Calculations with PBEsol in VASP gave the effective electron mass, band gap and mean nearest-neighbour distance shown below for 14 crystals that contain zirconium.

```
crystal       structure  electron mass (mₑ)  band gap (eV)  mean nearest-neighbour distance (Å)
ZrSn2N4             R3m               0.173           0.98                                2.112
Sr2ZrPbO6          Amm2               0.268           0.88                                2.169
PbZrO3             Pnma               0.384           2.61                                2.186
ScZr2AgO6         I-42m               0.420           1.81                                2.147
Zr2GeSnO8         I-42m               0.432           2.48                                1.949
Zr2SiGeO8          C2/m               0.433           1.28                                1.874
Zr3Ge3N8             C2               0.604           1.51                                1.891
ZrSiO4            P-6m2               0.674           4.98                                1.705
CaSc2ZrO6           R32               0.709           3.13                                2.029
BaSc2ZrO6        P4/mmm               0.745           1.33                                2.135
Zr3TiO8            C222               0.793           2.95                                2.008
Zr3HfO8           P-43m               1.185           4.09                                2.084
Zr3Hf3Si2O16       F222               1.977           3.85                                1.896
La4Zr2SiO12         R-3               2.314           4.15                                2.032
```

The band gap ranges from 0.88 eV for Sr2ZrPbO6 to 4.98 eV for ZrSiO4. Most crystals with a larger effective electron mass also show a larger band gap. One exception is BaSc2ZrO6 against PbZrO3: BaSc2ZrO6 has the larger effective electron mass (0.745 mₑ against 0.384 mₑ), yet its band gap is smaller (1.33 eV against 2.61 eV). As a rule, PBEsol band gaps fall short of measured band gaps. The calculations do not address whether these crystals can all be made. Some have not been made.